For 10 single layers, the ionisation energy, electron affinity and band gap were calculated with SCAN, using GPAW 26.7.0, and are listed in the table. Before these calculations, all structures were relaxed with PBE+D3(BJ).

\begin{tabular}{lrrr}
\hline
crystal & ionisation energy (eV) & electron affinity (eV) & band gap (eV) \\
\hline
WSe2 & 5.3 & 3.5 & 1.719 \\
InTe & 5.7 & 3.8 & 1.823 \\
Cu2WS4 & 5.9 & 4.1 & 1.770 \\
PtSe2 & 5.9 & 4.3 & 1.612 \\
WS2 & 5.9 & 4.0 & 1.969 \\
GaSe & 6.1 & 3.7 & 2.452 \\
MoS2 & 6.2 & 4.3 & 1.863 \\
HfTiS4 & 6.3 & 5.7 & 0.656 \\
ZrHfS4 & 6.7 & 5.3 & 1.428 \\
ZrS2 & 6.8 & 5.3 & 1.456 \\
\hline
\end{tabular}

At 2.452 eV, the band gap of GaSe is the largest in the set. At the other end is HfTiS4, with 0.656 eV. Crystals with a larger band gap tend to have a smaller electron affinity. The trend does not hold for WS2 and WSe2. Although WS2 has a larger band gap (1.969 eV versus 1.719 eV), its electron affinity is larger, at 4.0 eV compared with 3.5 eV.